Calculated distance to the site's neighbours and maximum gap near the Fermi level of chlorine-doped crystals

This entry gives the calculated distance to the site's neighbours and maximum gap near the Fermi level for 14 chlorine-doped crystals, obtained with PBEsol in Quantum ESPRESSO 7.5.

```
crystal      crystal structure                                                             defect  mean distance to neighbours (Å)  max. gap near the Fermi level (eV)
Pb3SeS2                 I4/mmm                                         Cl-doped, cell of 30 atoms                             3.13                                0.22
W3MoO12                   Amm2                                         Cl-doped, cell of 32 atoms                             2.29                                0.47
Cd2SeS                   P-4m2  Cl-doped, +3% biaxial strain in the (001) plane, cell of 32 atoms                             2.80                                0.55
Zr2SN2                P6_3/mmc                                         Cl-doped, cell of 30 atoms                             2.99                                0.58
MnS                       R-3m                                         Cl-doped, cell of 28 atoms                             2.74                                0.63
Ba3Sr3P4O16               C2/m                                         Cl-doped, cell of 26 atoms                             2.81                                1.80
CsO                       Immm                                         Cl-doped, cell of 32 atoms                             3.10                                1.94
AlInO3                     R-3                                         Cl-doped, cell of 40 atoms                             2.35                                2.26
LaTa3O9                   C2/m                                         Cl-doped, cell of 26 atoms                             2.43                                2.53
BaSrO2                   P-6m2                                         Cl-doped, cell of 36 atoms                             2.88                                2.66
Sr2ZrTiO6                 I4/m                                         Cl-doped, cell of 40 atoms                             2.39                                2.78
AlGaO3                     R32                                         Cl-doped, cell of 40 atoms                             2.26                                3.51
LiBr                 rock salt                                         Cl-doped, cell of 32 atoms                             2.62                                4.98
RbF                  rock salt                                         Cl-doped, cell of 32 atoms                             3.03                                5.36
```

In these crystals, the maximum gap near the Fermi level does not follow the distance to the site's neighbours in any clear way.